Point defects in crystals that contain silicon: distance to the site's neighbours, change in volume per atom, density of states near the Fermi level and substitution energy

The following table contains calculated values of the distance to the site's neighbours, change in volume per atom, density of states near the Fermi level and substitution energy for 11 point defects in crystals that contain silicon. The calculations were carried out in Quantum ESPRESSO 7.5 with PBE.

```
crystal      crystal structure                      defect  mean distance to neighbours (Å)  change in volume (%)  DOS within 0.4 eV of the Fermi level (states/eV per atom)  substitution energy (eV)
Zr3Ti2Si3             P6_3/mcm  Nb-doped, cell of 32 atoms                             3.10                −0.917                                                       0.64                      0.55
Co2SiO4                 spinel  Al-doped, cell of 28 atoms                             1.79                 0.945                                                       0.63                     −0.04
Ba3Al3SiGe2                R32  As-doped, cell of 36 atoms                             2.56                −0.035                                                       0.52                     −0.63
TiSi2                     Fddd  Hf-doped, cell of 36 atoms                             2.74                 1.309                                                       0.37                      0.38
BaPtSi                   P2_13  Au-doped, cell of 24 atoms                             2.50                 0.691                                                       0.27                      0.85
ZrHfTi2Si8                  Cm  Mg-doped, cell of 24 atoms                             2.74                 1.666                                                       0.26                      2.59
Si5C                      P3m1  Co-doped, cell of 24 atoms                             2.17                −3.824                                                       0.23                      0.68
TiTaSi2C4                 P3m1  Pb-doped, cell of 32 atoms                             2.23                 2.163                                                       0.23                      4.45
PdPtSi2                   P4mm  Ge-doped, cell of 32 atoms                             2.60                 0.706                                                       0.23                      0.36
SiGeSn2                    R3m  In-doped, cell of 28 atoms                             2.73                −0.659                                                       0.22                      0.16
Si6GeC                      R3  Ga-doped, cell of 32 atoms                             2.30                −0.236                                                       0.13                     −0.01
```

The distance to the site's neighbours and the density of states near the Fermi level do not appear to be related in any clear way here. As-doped Ba3Al3SiGe2 (distance to the site's neighbours 2.56 Å, density of states near the Fermi level 0.52 states/eV per atom) and Ge-doped PdPtSi2 (distance to the site's neighbours 2.60 Å, density of states near the Fermi level 0.23 states/eV per atom) agree closely in the first property but not in the second. The 3 crystals that contain carbon have a mean distance to the site's neighbours of 2.23 Å, the others one of 2.60 Å. Defect energies are for neutral defects, with atoms exchanged with the pure elements.